For 13 crystals of space group Fm-3m that contain chlorine, the band gaps were computed at the PBE level with GPAW. The table gives the results. All crystals entered the calculations in structures previously relaxed with PBEsol. Mean atomic masses are taken from the formulas and do not depend on the calculations.

<table>
<tr><th>crystal</th><th>band gap (eV)</th><th>mean atomic mass (u)</th></tr>
<tr><td>Na2TiCl6</td><td>1.930</td><td>34.1</td></tr>
<tr><td>K2TiCl6</td><td>2.095</td><td>37.6</td></tr>
<tr><td>Li3WCl6</td><td>0.000</td><td>41.7</td></tr>
<tr><td>K2MoCl6</td><td>0.000</td><td>43.0</td></tr>
<tr><td>K2TeCl6</td><td>2.437</td><td>46.5</td></tr>
<tr><td>Rb2TiCl6</td><td>2.130</td><td>47.9</td></tr>
<tr><td>K2TaCl6</td><td>0.000</td><td>52.4</td></tr>
<tr><td>Cs2TiCl6</td><td>2.225</td><td>58.5</td></tr>
<tr><td>Cs2LiSbCl6</td><td>2.921</td><td>60.7</td></tr>
<tr><td>Cs2NaInCl6</td><td>3.200</td><td>61.6</td></tr>
<tr><td>Cs2YAgCl6</td><td>3.854</td><td>67.5</td></tr>
<tr><td>Cs2ScTlCl6</td><td>3.289</td><td>72.8</td></tr>
<tr><td>Cs2HfCl6</td><td>4.209</td><td>73.0</td></tr>
</table>

In most pairs of crystals, the one with the larger band gap also has the higher mean atomic mass. Compare K2TiCl6 and K2TaCl6: the band gap is 2.095 eV for K2TiCl6 and 0.000 eV for K2TaCl6, while the mean atomic mass is 37.6 u and 52.4 u. Against the tendency, the mean atomic mass of K2TiCl6 is lower. Another exception appears for Na2TiCl6 and Li3WCl6. The band gap of Na2TiCl6 is larger (1.930 eV against 0.000 eV), while its mean atomic mass of 34.1 u is lower than the 41.7 u of Li3WCl6. The mean band gap is 3.283 eV for the 6 crystals that contain caesium and 1.227 eV for the remaining ones. Going down the group in the series Na2TiCl6 1.930 eV, K2TiCl6 2.095 eV, Rb2TiCl6 2.130 eV, Cs2TiCl6 2.225 eV, the band gap increases at every step.